Computed Fermi velocity and density of states near the Fermi level of crystals of two elements

The Fermi velocity and density of states near the Fermi level in the following table were computed in FLEUR with PBEsol+SOC, for 17 crystals of two elements. These values were computed on structures that had already been relaxed with r2SCAN. The mean atomic mass column does not come from the calculations but from the chemical formula.

```
crystal  structure  mean atomic mass (u)  mean Fermi velocity (×10⁵ m/s)  DOS within 0.2 eV of the Fermi level (states/eV per atom)
YSe      rock salt                 83.94                            8.33                                                        0.5
TiGa3       P4/mmm                 64.26                            4.56                                                        0.7
YCd      CsCl type                100.66                            3.11                                                        1.1
LaMg3        Fm-3m                 52.96                            5.21                                                        0.5
YIn      CsCl type                101.86                            4.36                                                        0.5
YMg      CsCl type                 56.61                            2.97                                                        1.3
Cu3Au       I4/mmm                 96.90                            9.89                                                        0.3
AlAu          R-3m                111.98                           10.17                                                        0.4
NbN      NiAs type                 53.46                            4.45                                                        0.2
Pt3Ru       P4/mmm                171.58                            3.34                                                        1.2
AuPt3       I4/mmm                195.55                            2.85                                                        1.2
PdTe     NiAs type                117.01                            5.59                                                        0.5
TiAg3       P4/mmm                 92.87                            3.77                                                        0.8
YTe      rock salt                108.25                            7.75                                                        0.6
IrSi2     fluorite                 82.80                            7.86                                                        0.3
Al3Cu       P4/mmm                 36.12                           11.03                                                        0.3
AlRu     CsCl type                 64.03                            5.59                                                        0.8
```

Al3Cu has the highest Fermi velocity in the table, 11.03 ×10⁵ m/s, and AuPt3 the lowest, 2.85 ×10⁵ m/s. Crystals with a higher Fermi velocity mostly have a lower density of states near the Fermi level. This does not hold for YSe and NbN. Although YSe has a higher Fermi velocity, 8.33 ×10⁵ m/s against 4.45 ×10⁵ m/s, its density of states near the Fermi level of 0.5 states/eV per atom is higher than the 0.2 states/eV per atom of NbN. The 3 crystals that contain aluminium have a mean Fermi velocity of 8.93 ×10⁵ m/s, the others one of 5.29 ×10⁵ m/s.